Crystals that contain arsenic: density and volume per atom

Listed here are 8 crystals that contain arsenic together with their density and volume per atom. The calculations used PBE as implemented in Quantum ESPRESSO 7.5.

| crystal | density (g/cm³) | volume per atom (Å³) |
|---|---|---|
| PbSb2As2O9 (I4/mmm) | 5.7 | 15.56 |
| MgHgAsBr (P3m1) | 5.0 | 31.79 |
| InSbAsN (P3m1) | 5.8 | 23.36 |
| LaYBe3As4 (P-6m2) | 4.4 | 23.20 |
| Y2In3BAs6 (Cm) | 5.1 | 26.84 |
| Cu3AsS4 (Pmn2_1) | 4.4 | 18.72 |
| Al4As3P (Cm) | 3.3 | 22.85 |
| GaIn2As2P (P3m1) | 5.0 | 26.59 |

Across these crystals, knowing the density says little about the volume per atom. The density of a crystal follows from two numbers: the mean atomic mass in u and the volume per atom in Å³. Their ratio, times 1.6605, is the density in g/cm³. The density barely separates PbSb2As2O9 (5.7 g/cm³) from InSbAsN (5.8 g/cm³), whereas the volume per atom does: 15.56 Å³ against 23.36 Å³.